**Films that contain nitrogen: mean nearest-neighbour distance and surface energy**

Each row is one of 20 films that contain nitrogen. The columns give the mean nearest-neighbour distance and surface energy. These are calculated values (PBEsol, SIESTA).

| crystal | crystal structure | film | mean nearest-neighbour distance (Å) | surface energy (J/m²) |
|---|---|---|---|---|
| Nb3CN2(010) | Amm2 | 13.7 Å | 2.07 | 3.492 |
| TiN(110) | rock salt | 7.5 Å | 2.02 | 3.209 |
| TiMoN(110) | I4_1md | 7.4 Å | 1.98 | 3.162 |
| ScN(110) | rock salt | 9.6 Å | 2.11 | 3.000 |
| BN(11-20) | wurtzite | 7.6 Å | 1.50 | 2.876 |
| HfN(10-10) | NiAs type | 8.2 Å | 2.20 | 2.552 |
| ZrN(10-10) | NiAs type | 11.0 Å | 2.25 | 1.866 |
| RuAsN(100) | Pmn2_1 | 4.2 Å | 1.93 | 1.764 |
| TiWN2(10-10) | P-3m1 | 9.9 Å | 2.04 | 1.746 |
| Ti2InN3(10-10) | P-3m1 | 10.6 Å | 1.99 | 1.692 |
| MgGaN(100) | P4/nmm | 4.8 Å | 1.94 | 1.683 |
| TiVCN(110) | P4/mmm | 8.3 Å | 2.00 | 1.653 |
| Al2RuN3(010) | Pmmn | 8.3 Å | 2.02 | 1.621 |
| SrLi4N2(110) | I4_1/amd | 4.0 Å | 2.02 | 1.620 |
| ZrTiN2(110) | P4/mmm | 8.9 Å | 2.12 | 1.577 |
| InN(11-20) | wurtzite | 5.4 Å | 2.11 | 1.491 |
| Ca2N(11-20) | R-3m | 7.1 Å | 2.22 | 1.026 |
| Zn2NCl(010) | Pna2_1 | 7.3 Å | 1.98 | 0.956 |
| TaSeN(010) | P2_1/c | 8.6 Å | 2.18 | 0.908 |
| Ga2PN(11-20) | P3m1 | 7.0 Å | 2.02 | 0.486 |

We find no clear link between surface energy and mean nearest-neighbour distance in this data.